All 12 sheets that contain sulfur in the table were calculated in VASP with rev-vdW-DF2, and the band gap and electron affinity given are the resulting values. For the structures, we used geometries relaxed with PBE+D3(BJ).

```
crystal,form,band gap (eV),electron affinity (eV)
GaS,single layer,2.5,4.0
MoS2,single layer,1.8,4.3
Mo2SeS3,single layer,1.7,4.2
MoSeS,single layer,1.7,4.1
SnS2,2 layers,1.5,5.4
WTeS,single layer,1.3,3.7
WS2,3 layers,1.1,4.2
ZrS2,"parallel, S over S",1.0,5.6
Sb2S3,single layer,0.7,5.3
Bi2S3,2 layers,0.7,5.5
Hf3TiS8,2 layers,0.5,5.8
ZrSnS4,2 layers,0.2,6.5
```

There is a general tendency here: where the electron affinity is larger, the band gap is usually smaller. This does not hold for MoS2 and WTeS. The electron affinity of MoS2 is larger (4.3 eV against 3.7 eV), but its band gap of 1.8 eV is larger than the 1.3 eV of WTeS. In this set, WTeS has the smallest electron affinity, at 3.7 eV, and ZrSnS4 the largest electron affinity, at 6.5 eV.